Results for crystals that contain silicon: minimum direct gaps

The values below are minimum direct gaps of 10 crystals that contain silicon, computed with LDA as implemented in SIESTA 5.4.2. These calculations start from structures relaxed with another method, PBE+D3(BJ). Mean atomic masses are taken from the formulas, while all other values are calculated.

| crystal | minimum direct gap (eV) | mean atomic mass (u) |
|---|---|---|
| SiC3 (Pmm2) | 1.051 | 16.0 |
| ZnAl2SiO6 (P-3m1) | 0.611 | 24.3 |
| ZrSiGe2O8 (Pmm2) | 2.308 | 32.7 |
| MgIn2SiO6 (P-6m2) | 0.654 | 37.8 |
| ZrHfSi2O8 (Pmm2) | 2.853 | 37.8 |
| Cu2SiP2Cl2 (Fmm2) | 0.723 | 41.1 |
| SiGe2P3 (Cm) | 0.323 | 44.4 |
| SiGe5P6 (Cm) | 0.421 | 48.1 |
| SiPbN2 (P3m1) | 1.145 | 65.8 |
| MgAu2SiS4 (Pmn2_1) | 1.763 | 71.8 |

The mean atomic mass does not follow the minimum direct gap in any clear way here.